Electron affinity, effective hole mass, band gap and energy above the bulk for sheets that contain oxygen

This table holds 8 sheets that contain oxygen. Its columns give the electron affinity, effective hole mass, band gap and energy above the bulk. All values came from rev-vdW-DF2 calculations in Quantum ESPRESSO.

| crystal | form | electron affinity (eV) | hole mass (mₑ) | band gap (eV) | energy above the bulk (J/m²) |
|---|---|---|---|---|---|
| Hg2MoO4 | 2 layers | 5.101 | 0.898 | 1.99 | 0.545 |
| BiIO | single layer | 4.964 | 0.483 | 1.46 | 0.274 |
| As3H5O10 | single layer | 4.589 | 4.006 | 3.32 | 0.551 |
| PdSeO3 | 2 layers | 4.301 | 1.836 | 1.04 | 0.408 |
| Tl4O3 | 2 layers | 3.769 | 0.745 | 0.95 | 0.323 |
| V2Sn3O8 | 3 layers | 3.702 | 1.232 | 2.07 | 0.346 |
| PbC2O4 | 2 layers | 2.983 | 1.895 | 2.90 | 0.561 |
| GeSiO3 | 2 layers | 2.435 | 1.018 | 3.25 | 0.249 |

Effective hole mass and energy above the bulk tended to rise together. A larger effective hole mass usually came with a higher energy above the bulk. Compare V2Sn3O8 with Hg2MoO4. The effective hole mass of V2Sn3O8 was 1.232 mₑ, that of Hg2MoO4 was 0.898 mₑ. The energy above the bulk came to 0.346 J/m² and 0.545 J/m². So the energy above the bulk of V2Sn3O8 was lower, against the tendency. The largest effective hole mass belonged to As3H5O10. It came to 4.006 mₑ. The smallest belonged to BiIO, at 0.483 mₑ.